**Effective hole mass and density in crystals that contain oxygen**

For 9 crystals that contain oxygen, the effective hole mass and density were calculated with PBEsol using VASP 6.6.1, and the results are collected in the following table.

| crystal | structure | hole mass (mₑ) | density (g/cm³) |
|---|---|---|---|
| LaY3Al4O12 | Im-3m | 0.77 | 5.780 |
| CeHfO4 | P4/nmm | 0.89 | 8.988 |
| ZnCdGe4O10 | Amm2 | 1.37 | 5.770 |
| K3TaNb2O9 | P4mm | 1.60 | 5.453 |
| CsLiTaNbO6 | R3m | 1.66 | 6.316 |
| KNa2Ti2AgO6 | C2 | 2.01 | 3.864 |
| ZrTiO4 | Pmmm | 2.24 | 4.844 |
| Zn2In2O5 | P6_3/mmc | 2.37 | 6.281 |
| Pb2O3 | P2_1/c | 2.42 | 10.001 |

Among the crystals in the table, Pb2O3 has the largest effective hole mass, at 2.42 mₑ, and LaY3Al4O12 the smallest, at 0.77 mₑ. Knowing the effective hole mass of a crystal in this table does not allow a reliable guess at its density.